Here are maximum gap near the Fermi level and maximum atomic spin moment of 20 point defects in crystals that contain oxygen. Every number comes from an r2SCAN+rVV10 calculation in the unnamed plane-wave code. The structures had been relaxed with PBEsol beforehand.

| crystal | crystal structure | defect | max. gap near the Fermi level (eV) | max. spin moment of an atom (μB) |
|---|---|---|---|---|
| Mg3MnO4 | C2/m | O vacancy (next to 5 Mg and 1 Mn), cell of 31 atoms | 1.5 | 4.16 |
| MgZnCdO3 | Cm | Ni-doped, cell of 36 atoms | 0.5 | 1.59 |
| KBe2BO3F2 | R32 | B vacancy, cell of 35 atoms | 4.0 | 0.80 |
| ZrHfO4 | P2_1/m | Hf vacancy, cell of 23 atoms | 3.0 | 0.72 |
| BaTaAlPbO6 | F-43m | N-doped, cell of 30 atoms | 2.1 | 0.61 |
| Li3AsO4 | Pmn2_1 | N-doped, cell of 32 atoms | 2.5 | 0.57 |
| LaLuY2O6 | Pm | Y vacancy (4-fold site), cell of 29 atoms | 3.5 | 0.57 |
| SiGeO4 | C2 | N-doped, cell of 36 atoms | 1.9 | 0.54 |
| HfTiO4 | C2/m | H interstitial, cell of 37 atoms | 3.6 | 0.45 |
| YNbGe2O8 | I-4 | Nb-on-Ge antisite (site 2 of 2), cell of 24 atoms | 2.9 | 0.26 |
| ZnO | P4_2/mnm | P-doped, +3% biaxial strain in the (001) plane, cell of 32 atoms | 0.5 | 0.23 |
| Si2GeSnO8 | C2 | Sb-doped, cell of 48 atoms | 1.9 | 0.21 |
| GaInO3 | C2/m | 12.5% Zn | 2.0 | 0.20 |
| AlGaCu2O4 | C2/m | Cu vacancy, +2.4% biaxial strain in the (10-10) plane, cell of 31 atoms | 1.5 | 0.19 |
| HfTiPb2O6 | Pmm2 | Nb-doped, cell of 40 atoms | 2.6 | 0.16 |
| ZnSi2SnO7 | C2 | Sb-doped, cell of 33 atoms | 2.3 | 0.16 |
| ScTaPb2O6 | Amm2 | In-doped, cell of 40 atoms | 1.0 | 0.16 |
| Li2CrO4 | Cmcm | Li vacancy (6-fold site), cell of 27 atoms | 2.6 | 0.15 |
| ScGaIn2O6 | R3 | Hg-doped, cell of 40 atoms | 2.3 | 0.15 |
| Al2GaInO6 | Cm | Pb-doped, cell of 40 atoms | 1.7 | 0.14 |

I see no consistent connection between maximum gap near the Fermi level and maximum atomic spin moment in these data.